**Table of volume per atom, density, maximum zone-centre phonon frequency without LO shift and elastic constant C13 for crystals that contain zinc**

This table gives calculated volume per atom, density, maximum zone-centre phonon frequency without LO shift and elastic constant C13 for 13 crystals that contain zinc. The method is PET-OMat-S, and the calculations were done in UPET 0.3.1.

```
crystal     structure  volume per atom (Å³)  density (g/cm³)  max. phonon at Γ, no LO shift (cm⁻¹)  C13 (GPa)
Ti4ZnGeC2       P-6m2                 13.67              5.4                                   636       60.3
ZnCdSe2          P3m1                 26.71              5.2                                   195       31.7
LaZn2GaAs      P4/nmm                 20.56              6.7                                   229       50.9
Zn2GaNi        P4/mmm                 14.49              7.4                                   218       51.0
Mg3Zn2CdS6       P3m1                 22.62              3.1                                   386       37.3
ZnCdSe2           R3m                 26.70              5.2                                   198       30.0
Zn2CdHgTe4      P-42m                 32.94              6.0                                   161       31.4
Ti2ZnNiO6          R3                 10.53              5.0                                   676      103.7
ZnRuP2            R3m                 19.11              5.0                                   398       73.2
ZnPb2TeSe2      P-3m1                 27.76              7.6                                   142       35.7
ZnAl6Hg        P4/mmm                 17.49              5.1                                   265       50.6
Hf4Zn3         P6/mmm                 18.45             11.7                                   221       59.8
ZnNi4Pb         P-6m2                 13.49             10.4                                   255       64.4
```

Among these crystals, Ti2ZnNiO6 has the highest elastic constant C13 (103.7 GPa) and ZnCdSe2 (R3m) the lowest elastic constant C13 (30.0 GPa). Where the elastic constant C13 is higher, the volume per atom is mostly smaller.

Not every crystal fits. ZnRuP2 has the higher elastic constant C13 (73.2 GPa, against 51.0 GPa for Zn2GaNi) but the larger volume per atom (19.11 Å³, against 14.49 Å³). ZnPb2TeSe2 and ZnCdSe2 (R3m) also go against the tendency. ZnPb2TeSe2 has the higher elastic constant C13 (35.7 GPa against 30.0 GPa), yet its volume per atom is larger than that of ZnCdSe2 (R3m): 27.76 Å³ against 26.70 Å³.